## Calculated density, effective electron mass and volume per atom of crystals that contain iron

Calculations with r2SCAN in VASP 6.6.1 were made for 9 crystals that contain iron, and the density, effective electron mass and volume per atom obtained from them are listed below. The mean atomic mass was derived from the formula of each crystal rather than from the calculations.

| crystal | mean atomic mass (u) | density (g/cm³) | electron mass (mₑ) | volume per atom (Å³) |
|---|---|---|---|---|
| TaFeBi (half-Heusler) | 149 | 13.433 | 0.38 | 18.4 |
| In12FeOs3 (Amm2) | 125 | 9.319 | 0.86 | 22.3 |
| TaFeSb (half-Heusler) | 120 | 11.500 | 0.35 | 17.3 |
| V4Fe4Bi3Sb (P-43m) | 98 | 9.710 | 0.64 | 16.8 |
| V4Fe4BiAs3 (P-43m) | 72 | 8.243 | 0.61 | 14.5 |
| TiFePbBiO6 (Imm2) | 62 | 7.673 | 1.53 | 13.3 |
| BaLa2FeO6 (R-3) | 57 | 6.286 | 2.13 | 15.0 |
| AlFe2BiO6 (R3) | 44 | 6.725 | 1.85 | 11.0 |
| TaVFe2O8 (Amm2) | 39 | 5.258 | 1.79 | 12.4 |

Crystals with a higher mean atomic mass tended to have a larger volume per atom as well. One exception was TaFeBi: its mean atomic mass was higher than that of In12FeOs3 (149 u against 125 u), yet its volume per atom, 18.4 Å³, was smaller than the 22.3 Å³ of In12FeOs3. Splitting the table into the 4 crystals that contain oxygen and the rest gave mean values of the volume per atom of 12.9 Å³ and 17.9 Å³, respectively.